# Lattice parameter a and band gap of crystals of space group P-43m

Below are 8 crystals of space group P-43m with their lattice parameter a and band gap, each calculated with HISS using the unnamed plane-wave code.

| crystal | a (Å) | band gap (eV) |
|---|---|---|
| MgZn7Si4 | 5.929 | 0.0 |
| Ti4Ni3PtGe4 | 5.669 | 0.4 |
| Ga4Sb3P | 5.927 | 0.8 |
| Ti4NiPt3Ge4 | 5.832 | 1.1 |
| In3BN4 | 4.596 | 1.6 |
| GaIn3N4 | 4.824 | 1.8 |
| AlIn3N4 | 4.791 | 2.4 |
| ScIn3N4 | 4.923 | 2.8 |

The band gap ranges from 0.0 eV for MgZn7Si4 to 2.8 eV for ScIn3N4. Where the band gap is larger, the lattice parameter a is mostly smaller. Compare ScIn3N4 and In3BN4: the band gap is 2.8 eV against 1.6 eV, the lattice parameter a 4.923 Å against 4.596 Å, so ScIn3N4 combines a larger band gap with a lattice parameter a that is larger. Mean band gap: 2.1 eV for the 4 crystals that contain indium, 0.6 eV for the rest.